The table holds calculated volume per atom, Poisson's ratio and Young's modulus. It covers 17 crystals of three elements. The method is PET-OMat-S, and the program is UPET. The mean atomic mass follows directly from the formula of each crystal.

| crystal | volume per atom (Å³) | Poisson's ratio | Young's modulus (GPa) | mean atomic mass (u) |
|---|---|---|---|---|
| HfCrAs4 (Cm) | 17.8 | 0.294 | 150.3 | 88.36 |
| Pd4Se7S (R3) | 20.3 | 0.422 | 37.1 | 84.21 |
| LaZrHf2 (Pmm2) | 25.4 | 0.281 | 84.3 | 146.78 |
| KNa2N9 (C2/m) | 17.0 | 0.327 | 22.4 | 17.60 |
| LiAl3Ni12 (P4/mmm) | 11.1 | 0.309 | 195.6 | 49.51 |
| MgTiO3 (R-3) | 10.5 | 0.277 | 212.8 | 24.03 |
| Hf2InN3 (Immm) | 12.2 | 0.278 | 234.6 | 85.64 |
| Hf2SiN3 (C2/m) | 10.6 | 0.244 | 361.2 | 71.18 |
| PtSnS4 (P-4m2) | 22.8 | 0.240 | 69.1 | 73.67 |
| TiAlIr (P3m1) | 15.3 | 0.301 | 169.9 | 89.02 |
| Si4PbC5 (I-4) | 11.8 | 0.183 | 339.8 | 37.96 |
| Cr4AlN3 (P6_3/mmc) | 10.0 | 0.319 | 216.2 | 34.62 |
| Ga2MoB2 (Imm2) | 12.6 | 0.352 | 129.9 | 51.40 |
| ScTiN2 (P4/mmm) | 10.5 | 0.213 | 389.6 | 30.21 |
| Al4InN5 (Immm) | 9.4 | 0.223 | 366.2 | 29.28 |
| HfZnN2 (I4_1/amd) | 11.6 | 0.285 | 231.2 | 67.97 |
| FeCoB2 (Pbcm) | 7.9 | 0.292 | 336.6 | 34.10 |

The Young's modulus ranges from 22.4 GPa for KNa2N9 to 389.6 GPa for ScTiN2. Crystals with a higher Young's modulus mostly have a smaller volume per atom. Compare Si4PbC5 with MgTiO3. The Young's modulus of Si4PbC5, 339.8 GPa, is higher than the 212.8 GPa of MgTiO3. The volume per atom of Si4PbC5, 11.8 Å³, is larger than the 10.5 Å³ of MgTiO3. This goes against the tendency.